## Computed elastic constant C13, Debye temperature and minimum direct gap of crystals that contain indium

For 9 crystals that contain indium, the elastic constant C13, Debye temperature and minimum direct gap were computed at the r2SCAN+D3(BJ) level with the unnamed plane-wave code. The values are given in the table.

```
crystal      structure  C13 (GPa)  elastic Debye temperature (K)  minimum direct gap (eV)
Sc3In2N5        I4/mmm        131                         690.06                     0.75
ScGaIn2O6           R3        126                         518.91                     3.29
ScInCu2O4        P-3m1        111                         399.00                     1.61
Al3Ga2InN6        P31m        104                         678.72                     2.68
ScInN2            R-3m        103                         623.75                     3.11
InAgS2           I-42d         57                         195.93                     0.84
InAgSe2          I-42d         49                         166.11                     0.41
AgInTe2          I-42d         39                         159.28                     0.59
Al3Ga2InAs6       P31m         34                         347.80                     1.35
```

The Debye temperature tended to rise with the elastic constant C13. One deviation concerned ScGaIn2O6 and Al3Ga2InN6. Although ScGaIn2O6 had the higher elastic constant C13, with 126 GPa against 104 GPa, its Debye temperature (518.91 K) was lower than that of Al3Ga2InN6 (678.72 K).

The calculations did not show that all of the crystals can be prepared. Some of them exist only on paper.